For 9 crystals of space group Cmmm that contain silicon, the volume per atom, band gap and density were calculated in VASP 6.6.1 at the AM05 level and are listed below.

| crystal | volume per atom (Å³) | band gap (eV) | density (g/cm³) |
|---|---|---|---|
| Hf3TiSi4 | 17.863 | 0.000 | 8.084 |
| HfTi4Ta2VSi8 | 14.608 | 0.000 | 7.158 |
| TiSi | 14.003 | 0.000 | 4.503 |
| SiPbN2F2 | 12.117 | 0.000 | 6.881 |
| HfSiO4 | 10.103 | 1.825 | 7.412 |
| ZrSiGe2O8 | 9.931 | 2.082 | 5.470 |
| HfSiGe2O8 | 9.840 | 2.203 | 6.748 |
| HfTiSi2O8 | 9.612 | 1.317 | 5.910 |
| TiSiGe2O8 | 9.369 | 1.616 | 5.158 |

Crystals with a larger volume per atom mostly have a smaller band gap, though not in every case. Compare HfSiO4 with HfTiSi2O8. The volume per atom of HfSiO4 is larger (10.103 Å³ against 9.612 Å³), yet its band gap (1.825 eV) is larger than that of HfTiSi2O8 (1.317 eV). The same break in the pattern appears for ZrSiGe2O8 and TiSiGe2O8. ZrSiGe2O8's volume per atom is larger, at 9.931 Å³ against 9.369 Å³, whereas ZrSiGe2O8's band gap is larger, at 2.082 eV against 1.616 eV.